The minimum direct gap, ionisation energy and electron affinity of some films with (010) faces

Below are 10 films with (010) faces. Their minimum direct gap, ionisation energy and electron affinity come from calculations with HSE06 in VASP 6.6.1. Before these calculations, the structures had been relaxed with a different method, PBE.

```
crystal,crystal structure,film,minimum direct gap (eV),ionisation energy (eV),electron affinity (eV)
Sb4Te3Se3(010),C2/m,8.3 Å,1.67,5.3,3.854
TaVO5(010),P2_1/m,9.4 Å,2.67,7.5,4.852
SnO2(010),Pbcn,11.7 Å,2.53,8.5,6.051
AlGa2As2N(010),Imm2,3.8 Å,1.52,5.0,3.451
AgBiS(010),Pnma,6.6 Å,1.29,5.2,4.116
AlGa2Sb2As(010),Imm2,8.6 Å,1.48,5.1,3.694
MgSiN2(010),Pna2_1,9.7 Å,4.35,6.4,2.221
Cd5Te3Se2(010),Cm,6.9 Å,2.22,6.0,3.737
YSc2N3(010),Immm,7.0 Å,1.25,3.9,2.660
Al2Ga2InAs5(010),Cm,6.2 Å,1.21,5.6,4.594
```

The largest minimum direct gap belongs to MgSiN2(010), with 4.35 eV. The smallest minimum direct gap belongs to Al2Ga2InAs5(010), with 1.21 eV. In most cases, a larger minimum direct gap goes with a higher ionisation energy. There may be exceptions.

AlGa2As2N(010) does not fit the trend when compared with Al2Ga2InAs5(010). It has the larger minimum direct gap of the two (1.52 eV and 1.21 eV). However, its ionisation energy is lower (5.0 eV and 5.6 eV). The 3 crystals that contain arsenic have a mean minimum direct gap of 1.40 eV. For the rest, the mean is 2.28 eV.